## Lattice parameter a and density of states near the Fermi level of crystals with the rock-salt structure

Below, the table shows the lattice parameter a and density of states near the Fermi level of 20 crystals with the rock-salt structure, as we calculate them with MS2 in GPAW. The column for mean atomic mass needs no calculation, since the formula alone determines it.

```
crystal   a (Å)  mean atomic mass (u)  DOS within 0.2 eV of the Fermi level (states/eV per atom)
TaP      5.0329                 106.0                                                      0.664
SnSb     6.0613                 120.2                                                      0.414
NbC      4.4632                  52.5                                                      0.353
LaO      5.1208                  77.5                                                      0.477
GaP      5.1233                  50.3                                                      0.522
AuCl     5.5370                 116.2                                                      0.197
HgSe     5.6941                 139.8                                                      0.491
ScP      5.3193                  38.0                                                      0.102
HfN      4.5088                  96.2                                                      0.299
HfC      4.6235                  95.3                                                      0.131
SnC      4.7290                  65.4                                                      0.384
AlAs     5.2451                  51.0                                                      0.374
LaS      5.8603                  85.5                                                      0.533
TiC      4.3267                  29.9                                                      0.130
ZrO      4.5542                  53.6                                                      0.486
YBi      6.2700                 148.9                                                      0.147
LaSb     6.4867                 130.3                                                      0.136
SnAs     5.6991                  96.8                                                      0.314
YSb      6.1592                 105.3                                                      0.136
CdO      4.6963                  64.2                                                      0.216
```

Sorting the crystals by mean atomic mass does not bring the density of states near the Fermi level into any clear order. With a mean atomic mass of 106.0 u for TaP and 105.3 u for YSb, the two crystals are almost equal in this respect, yet the density of states near the Fermi level is 0.664 states/eV per atom for TaP and 0.136 states/eV per atom for YSb.